Table contents: volume per atom, maximum zone-centre phonon frequency without LO shift and density of 18 crystals of space group P3m1 that contain oxygen, from rigid-ion Morse calculations performed with LAMMPS 22 Jul 2025. The mean atomic mass column is obtained from composition alone, not from the calculations.

\begin{tabular}{lrrrr}
\hline
crystal & volume per atom (Å³) & max. phonon at Γ, no LO shift (cm⁻¹) & density (g/cm³) & mean atomic mass (u) \\
\hline
ZrSiSn2O8 & 26.51 & 1074.27 & 2.530 & 40.39 \\
SiGeSn2O8 & 23.37 & 1066.58 & 2.760 & 38.84 \\
SiGe2SnO8 & 21.63 & 1066.43 & 2.687 & 35.00 \\
SiSn3O8 & 25.56 & 1003.83 & 2.773 & 42.68 \\
BaSrCaMgGe2O8 & 14.01 & 948.80 & 4.763 & 40.18 \\
Zn4SiGeO8 & 10.72 & 896.44 & 5.426 & 35.02 \\
Mg4SiGeO8 & 11.10 & 886.68 & 3.484 & 23.28 \\
Mg4GeSnO8 & 11.94 & 880.07 & 4.138 & 29.75 \\
Mg4TiSiO8 & 11.31 & 879.75 & 3.158 & 21.51 \\
BaSrCaMgSn2O8 & 15.50 & 876.58 & 5.011 & 46.77 \\
CaZn2O3 & 13.75 & 705.04 & 4.404 & 36.47 \\
CaZn3O4 & 13.18 & 698.95 & 4.726 & 37.53 \\
MgZn2O3 & 11.80 & 683.78 & 4.761 & 33.84 \\
MgZn3O4 & 11.73 & 677.89 & 5.031 & 35.56 \\
Mg3Co5O8 & 12.01 & 668.24 & 4.282 & 30.97 \\
Zn5NiO6 & 11.66 & 658.97 & 5.714 & 40.13 \\
MnZn5O6 & 11.97 & 657.64 & 5.524 & 39.82 \\
Zn5CoO6 & 11.68 & 657.16 & 5.707 & 40.15 \\
\hline
\end{tabular}

Among the listed crystals, maximum zone-centre phonon frequency without LO shift is highest for ZrSiSn2O8 (1074.27 cm⁻¹) and lowest for Zn5CoO6 (657.16 cm⁻¹). In most cases the density is lower where the maximum zone-centre phonon frequency without LO shift is higher. Compared with Mg3Co5O8, Zn4SiGeO8 has a higher maximum zone-centre phonon frequency without LO shift (896.44 cm⁻¹ against 668.24 cm⁻¹), while its density is higher (5.426 g/cm³ against 4.282 g/cm³). A further deviation occurs for BaSrCaMgGe2O8 and Mg4TiSiO8. With maximum zone-centre phonon frequency without LO shift values of 948.80 cm⁻¹ and 879.75 cm⁻¹, BaSrCaMgGe2O8 has the higher maximum zone-centre phonon frequency without LO shift, yet its density (4.763 g/cm³) is higher than that of Mg4TiSiO8 (3.158 g/cm³). Despite similar maximum zone-centre phonon frequency without LO shift (896.44 cm⁻¹ for Zn4SiGeO8, 886.68 cm⁻¹ for Mg4SiGeO8), the density differs markedly: 5.426 g/cm³ against 3.484 g/cm³.